Calculated values of minimum optical phonon frequency and Poisson's ratio are given for 16 crystals that contain gallium. All calculations were carried out in MACE 0.3.16 at the MACE-MPA-0 level.

```
crystal,min. optical phonon at Γ (cm⁻¹),Poisson's ratio
AlGa3Ag4O8 (P-3m1),27,0.320
MgAlGaSe4 (R3m),36,0.319
Ga5Sb4As (Imm2),46,0.275
Ga2FeAg (Amm2),47,0.375
AlGa2Sb2As (Imm2),55,0.281
Ga2Cd3SnO8 (Cm),59,0.374
AlGa2As2N (Pm),61,0.301
EuAl2GaAs (P3m1),74,0.371
Al4GaAs5 (Cm),79,0.311
LiGaS2 (P3m1),82,0.291
LuGa3 (Cu3Au type),82,0.244
Al4GaP5 (Imm2),89,0.296
GaInB2N4 (P2/m),92,0.340
Ga2Fe (P4/mmm),96,0.298
ScCrGa2 (P4/mmm),115,0.272
GaNi5P (P4/mmm),126,0.322
```

When the crystals are ordered by Poisson's ratio, the values of the minimum optical phonon frequency show no clear trend. The Poisson's ratio ranges from 0.244 for LuGa3 to 0.375 for Ga2FeAg. A similar Poisson's ratio does not imply a similar minimum optical phonon frequency, as seen for Ga5Sb4As (0.275, 46 cm⁻¹) and ScCrGa2 (0.272, 115 cm⁻¹).